On the lattice parameter c, transverse speed of sound and lattice parameter b of crystals of space group Fmm2

In the table that follows, 10 crystals of space group Fmm2 are listed together with their lattice parameter c, transverse speed of sound and lattice parameter b. These values were not measured but calculated, with r2SCAN in the unnamed plane-wave code.

| crystal | c (Å) | transverse speed of sound (km/s) | b (Å) |
|---|---|---|---|
| TiZnCu2Se2S2 | 10.802 | 2.1 | 7.77 |
| ZnCu2SnSe2S2 | 11.151 | 2.4 | 7.88 |
| Al2Ga2As3P | 11.231 | 3.4 | 7.95 |
| Ga2Ag2TeSe3 | 12.808 | 1.8 | 8.19 |
| In2Ag2TeSe3 | 12.754 | 1.6 | 8.68 |
| Sc2Ag2TeSe3 | 12.133 | 1.3 | 8.79 |
| GaIn3Sb2As2 | 12.455 | 2.2 | 8.83 |
| Si3Sn | 10.184 | 3.4 | 9.65 |
| Si9Ge2Sn | 9.732 | 3.8 | 11.80 |
| Si9GeSn2 | 9.944 | 3.6 | 11.95 |

The values of the transverse speed of sound spanned the range between Sc2Ag2TeSe3, with 1.3 km/s, and Si9Ge2Sn, with 3.8 km/s. As a tendency, the lattice parameter c decreased across the table as the transverse speed of sound increased. One exception was Al2Ga2As3P: its transverse speed of sound was higher than that of TiZnCu2Se2S2 (3.4 km/s against 2.1 km/s), yet its lattice parameter c, 11.231 Å, was larger than the 10.802 Å of TiZnCu2Se2S2. Crystals that contain silicon, of which there were 3, had a mean transverse speed of sound of 3.6 km/s, compared with 2.1 km/s for all others.